Calculated lattice parameter b, density and mean nearest-neighbour distance of crystals of space group Pm that contain tellurium

We calculated the lattice parameter b, density and mean nearest-neighbour distance of 7 crystals of space group Pm that contain tellurium with PBE+D3, using SIESTA. The results are collected in the table.

| crystal | b (Å) | density (g/cm³) | mean nearest-neighbour distance (Å) |
|---|---|---|---|
| Ga8Te3Se3S2 | 3.93 | 4.75 | 2.49 |
| BiSb3Te2Se4 | 4.22 | 6.32 | 2.90 |
| Mg4TeS3 | 4.20 | 2.64 | 2.50 |
| InBi2SbTe6 | 4.41 | 6.99 | 3.06 |
| Mg8TeSeS6 | 4.15 | 2.51 | 2.49 |
| Al8Te3Se3S2 | 3.87 | 3.43 | 2.49 |
| In8Te3Se3S2 | 4.18 | 5.17 | 2.71 |

On the whole, a larger mean nearest-neighbour distance goes together with a larger lattice parameter b in this table. The tendency does not hold for In8Te3Se3S2 and Mg4TeS3. With 2.71 Å against 2.50 Å, In8Te3Se3S2 has the larger mean nearest-neighbour distance, but with 4.18 Å against 4.20 Å, its lattice parameter b is smaller.